The data set covers 9 sheets that contain oxygen. For each of them it gives the layer spacing and ionisation energy, calculated with rev-vdW-DF2 using VASP.

```json
[
  {"crystal": "NiO2", "form": "2 layers", "layer spacing (Å)": 4.355, "ionisation energy (eV)": 8.24},
  {"crystal": "PtO2", "form": "2 layers", "layer spacing (Å)": 4.139, "ionisation energy (eV)": 7.20},
  {"crystal": "WO2", "form": "3 layers", "layer spacing (Å)": 5.051, "ionisation energy (eV)": 6.42},
  {"crystal": "SnPHO3", "form": "2 layers", "layer spacing (Å)": 6.101, "ionisation energy (eV)": 6.19},
  {"crystal": "ZnPtO2", "form": "3 layers", "layer spacing (Å)": 6.219, "ionisation energy (eV)": 5.92},
  {"crystal": "AlHO2", "form": "2 layers", "layer spacing (Å)": 6.019, "ionisation energy (eV)": 5.77},
  {"crystal": "ScHO2", "form": "3 layers", "layer spacing (Å)": 6.490, "ionisation energy (eV)": 5.49},
  {"crystal": "Tl2O", "form": "3 layers", "layer spacing (Å)": 6.417, "ionisation energy (eV)": 4.91},
  {"crystal": "Mg2H2O3", "form": "2 layers", "layer spacing (Å)": 7.377, "ionisation energy (eV)": 3.97}
]
```

At the top end of the layer spacing range stands Mg2H2O3 with 7.377 Å. The bottom end is PtO2 with 4.139 Å. Crystals with a larger layer spacing mostly have a lower ionisation energy, though not every pair follows this. One exception is NiO2: its layer spacing is larger than that of PtO2 (4.355 Å against 4.139 Å), yet its ionisation energy is higher, at 8.24 eV against 7.20 eV.